### Summary of minimum direct gap and effective hole mass for crystals that contain gallium

The following table gives the minimum direct gap and effective hole mass of 9 crystals that contain gallium, as calculated in Quantum ESPRESSO with PBE+D3(BJ). The crystal structures had been relaxed with PBEsol before these calculations were run.

| crystal | minimum direct gap (eV) | hole mass (mₑ) |
|---|---|---|
| AlGaSbAs (R3m) | 0.41 | 0.1 |
| Al2GaSbP2 (Imm2) | 0.76 | 0.2 |
| Al2GaP2N (Imm2) | 0.83 | 0.3 |
| GaInO3 (R3c) | 1.85 | 1.5 |
| GaP (zinc blende) | 1.89 | 0.2 |
| GaN (wurtzite) | 1.98 | 0.4 |
| Al2GaP3 (P3m1) | 2.10 | 0.3 |
| AlGaIn2O6 (R3) | 2.25 | 1.7 |
| Al2GaInO6 (R3) | 3.42 | 1.9 |

The effective hole mass and the minimum direct gap mostly move in the same direction. A crystal with a larger effective hole mass usually also has a larger minimum direct gap. Compare GaInO3 and Al2GaP3: the effective hole mass is larger for GaInO3 (1.5 mₑ as opposed to 0.3 mₑ), yet the minimum direct gap of GaInO3 is smaller, at 1.85 eV against 2.10 eV.

It should be kept in mind that some of these crystals exist only on paper. Calculations like these cannot show whether they can be made.